## Maximum zone-centre phonon frequency without LO shift and estimated Vickers hardness in a set of crystals of space group I-4m2

The table below lists the maximum zone-centre phonon frequency without LO shift and estimated Vickers hardness of 14 crystals of space group I-4m2, all calculated with PET-MAD-S 1.6 in UPET 0.3.1.

| crystal | max. phonon at Γ, no LO shift (cm⁻¹) | estimated Vickers hardness (GPa) |
|---|---|---|
| In5SbAs2P2 | 308.3 | 3.79 |
| Ge4Sn | 269.6 | 4.73 |
| GaIn2P3 | 345.2 | 5.62 |
| GaB2P3 | 738.6 | 15.80 |
| Al2GaAs2P | 412.0 | 6.34 |
| AlGa4P5 | 458.4 | 7.36 |
| AlIn2Sb2N | 379.9 | 3.79 |
| Ge4C | 574.1 | 8.85 |
| AlIn2SbP2 | 383.1 | 4.33 |
| Si4GeC5 | 902.5 | 25.83 |
| AlIn2SbAs2 | 337.8 | 4.16 |
| Si2GeSnC2 | 671.2 | 12.75 |
| AlGa2As2N | 488.6 | 7.83 |
| AlGa2SbAs2 | 360.6 | 5.68 |

The estimated Vickers hardness and the maximum zone-centre phonon frequency without LO shift tend to move together. A higher estimated Vickers hardness usually comes with a higher maximum zone-centre phonon frequency without LO shift, but not in every case. Ge4Sn does not fit this tendency: its estimated Vickers hardness is higher than that of AlIn2Sb2N (4.73 GPa against 3.79 GPa), yet its maximum zone-centre phonon frequency without LO shift is lower (269.6 cm⁻¹ against 379.9 cm⁻¹). Among the crystals, 3 contain carbon. Their mean maximum zone-centre phonon frequency without LO shift is 715.9 cm⁻¹, whereas that of the others is 407.5 cm⁻¹. Of all the crystals listed, Si4GeC5 has the highest maximum zone-centre phonon frequency without LO shift (902.5 cm⁻¹) and Ge4Sn the lowest (269.6 cm⁻¹).